Comparing density of states near the Fermi level and work function among films that contain titanium

We begin with a table of 10 films that contain titanium. It shows the density of states near the Fermi level and work function of each crystal, calculated in GPAW with revPBE. The geometry of each crystal was fixed in advance by a relaxation with PBE.

| crystal | crystal structure | film | DOS within 0.2 eV of the Fermi level (states/eV per atom) | work function (eV) |
|---|---|---|---|---|
| TiN(110) | – | 9 Å, Ti at the surface | 0.40 | 2.9 |
| Ti2NbN3(001) | I4/mmm | 12.9 Å | 0.48 | 3.0 |
| TiNiSi2(100) | Pmn2_1 | 9.5 Å | 0.48 | 4.2 |
| HfTiSi2(010) | P2_1/m | 5.6 Å | 0.50 | 3.8 |
| TiSi2(001) | Fddd | 10.7 Å | 0.61 | 3.6 |
| TiSi(010) | Cmmm | 12.5 Å | 0.68 | 3.4 |
| TiRu(110) | CsCl type | 10.9 Å | 0.69 | 4.3 |
| TiGe2(001) | Fddd | 11.0 Å | 0.75 | 4.0 |
| TiAlAs(010) | Fdd2 | 8.9 Å | 0.81 | 3.7 |
| Ti2O3(0001) | R-3c | 7.0 Å | 1.26 | 2.9 |

In this table, work function and density of states near the Fermi level show no clear relation to each other.